Calculations with PBEsol in GPAW give the formation energy and maximum zone-centre phonon frequency without LO shift for the 13 crystals that contain arsenic in the table below. The mean atomic mass column is read off the formula of each crystal and was not calculated.

```
crystal     structure  mean atomic mass (u)  formation energy (eV/atom)  max. phonon at Γ, no LO shift (cm⁻¹)
Al6As5P            Cm                    47                     -0.4539                                 406.8
SrSiAs2         I-42d                    66                     -0.6058                                 401.9
NaAs3            R-3m                    62                      0.3780                                 342.4
CaMgAsI          Pmm2                    67                     -0.9078                                 335.9
AlSbAsP          Pmm2                    64                     -0.0545                                 312.6
In3As2P          Imm2                    88                     -0.2074                                 308.3
In4SbAsP2          Cm                    90                     -0.1490                                 303.6
Ga5Sb4As           Cm                    91                     -0.1577                                 253.3
Ga5Sb4As          I-4                    91                     -0.1628                                 250.8
CaMgZn4As4       P2/m                    63                     -0.4712                                 233.3
In5SbAs4         Imm2                   100                     -0.1716                                 219.8
In3Sb2As        I-4m2                   110                     -0.1066                                 195.7
Hg2AsI            R3m                   151                     -0.1497                                 193.5
```

The maximum zone-centre phonon frequency without LO shift is highest for Al6As5P, at 406.8 cm⁻¹, and lowest for Hg2AsI, at 193.5 cm⁻¹. On the whole, the maximum zone-centre phonon frequency without LO shift is lower where the mean atomic mass is higher, although this is a tendency and not a strict rule.

In3As2P and CaMgZn4As4 go against this. Although In3As2P has the higher mean atomic mass of the two (88 u and 63 u), its maximum zone-centre phonon frequency without LO shift of 308.3 cm⁻¹ is higher than the 233.3 cm⁻¹ of CaMgZn4As4. Although NaAs3 and CaMgZn4As4 are nearly equal in mean atomic mass, at 62 u and 63 u, they differ clearly in maximum zone-centre phonon frequency without LO shift, at 342.4 cm⁻¹ and 233.3 cm⁻¹.